The ionisation energy, surface energy, band gap and electron affinity tabulated here were calculated for 11 films that contain tellurium. The calculations used PBE and were run in GPAW.

```json
[
  {"crystal": "ZnCdTe2(11-20)", "crystal structure": "R3m", "film": "4.5 Å", "ionisation energy (eV)": 5.45, "surface energy (J/m²)": 0.160, "band gap (eV)": 2.097, "electron affinity (eV)": 3.348},
  {"crystal": "MgZnTe2(11-20)", "crystal structure": "P3m1", "film": "11.2 Å", "ionisation energy (eV)": 5.52, "surface energy (J/m²)": 0.227, "band gap (eV)": 2.060, "electron affinity (eV)": 3.462},
  {"crystal": "Rb2TeCl6(111)", "crystal structure": "Fm-3m", "film": "12.2 Å", "ionisation energy (eV)": 6.25, "surface energy (J/m²)": 0.044, "band gap (eV)": 2.704, "electron affinity (eV)": 3.541},
  {"crystal": "CdSnTeSe(11-20)", "crystal structure": "R3m", "film": "6.5 Å", "ionisation energy (eV)": 4.92, "surface energy (J/m²)": 0.129, "band gap (eV)": 1.355, "electron affinity (eV)": 3.565},
  {"crystal": "SnPbTeS(010)", "crystal structure": "Cm", "film": "8.8 Å", "ionisation energy (eV)": 4.57, "surface energy (J/m²)": 0.168, "band gap (eV)": 0.972, "electron affinity (eV)": 3.595},
  {"crystal": "Zn4CdTe4S(100)", "crystal structure": "Imm2", "film": "8.7 Å", "ionisation energy (eV)": 5.41, "surface energy (J/m²)": 0.319, "band gap (eV)": 1.778, "electron affinity (eV)": 3.631},
  {"crystal": "MgCd4Te5(100)", "crystal structure": "Imm2", "film": "7.0 Å", "ionisation energy (eV)": 5.39, "surface energy (J/m²)": 0.248, "band gap (eV)": 1.634, "electron affinity (eV)": 3.752},
  {"crystal": "GeSnTeS(010)", "crystal structure": "Cm", "film": "8.4 Å", "ionisation energy (eV)": 4.74, "surface energy (J/m²)": 0.205, "band gap (eV)": 0.843, "electron affinity (eV)": 3.896},
  {"crystal": "Zn3Cd3TeSe3S2(10-10)", "crystal structure": "P31m", "film": "12.6 Å", "ionisation energy (eV)": 5.69, "surface energy (J/m²)": 0.251, "band gap (eV)": 1.518, "electron affinity (eV)": 4.172},
  {"crystal": "BiSb3Te4S2(010)", "crystal structure": "Cm", "film": "6.3 Å", "ionisation energy (eV)": 4.55, "surface energy (J/m²)": 0.390, "band gap (eV)": 0.250, "electron affinity (eV)": 4.301},
  {"crystal": "Sb2Te2Se(010)", "crystal structure": "Pm", "film": "14.7 Å", "ionisation energy (eV)": 4.90, "surface energy (J/m²)": 0.299, "band gap (eV)": 0.376, "electron affinity (eV)": 4.522}
]
```

- At 0.390 J/m², the surface energy of BiSb3Te4S2(010) exceeds that of every other entry, and at 0.044 J/m², the surface energy of Rb2TeCl6(111) is below all the rest.
- Crystals with a larger electron affinity tend, on the whole, to have a higher surface energy as well.
- Rb2TeCl6(111) and ZnCdTe2(11-20) illustrate an exception: the electron affinity of Rb2TeCl6(111) (3.541 eV) is larger than that of ZnCdTe2(11-20) (3.348 eV), but the surface energy of Rb2TeCl6(111) (0.044 J/m²) is lower than that of ZnCdTe2(11-20) (0.160 J/m²).
- In the same way, although the electron affinity of CdSnTeSe(11-20) (3.565 eV) is larger than that of MgZnTe2(11-20) (3.462 eV), the surface energy of CdSnTeSe(11-20) (0.129 J/m²) is lower than that of MgZnTe2(11-20) (0.227 J/m²).
- The surface energies of SnPbTeS(010) and Zn4CdTe4S(100), at 0.168 J/m² and 0.319 J/m², are well apart, even though their electron affinities are nearly equal at 3.595 eV and 3.631 eV.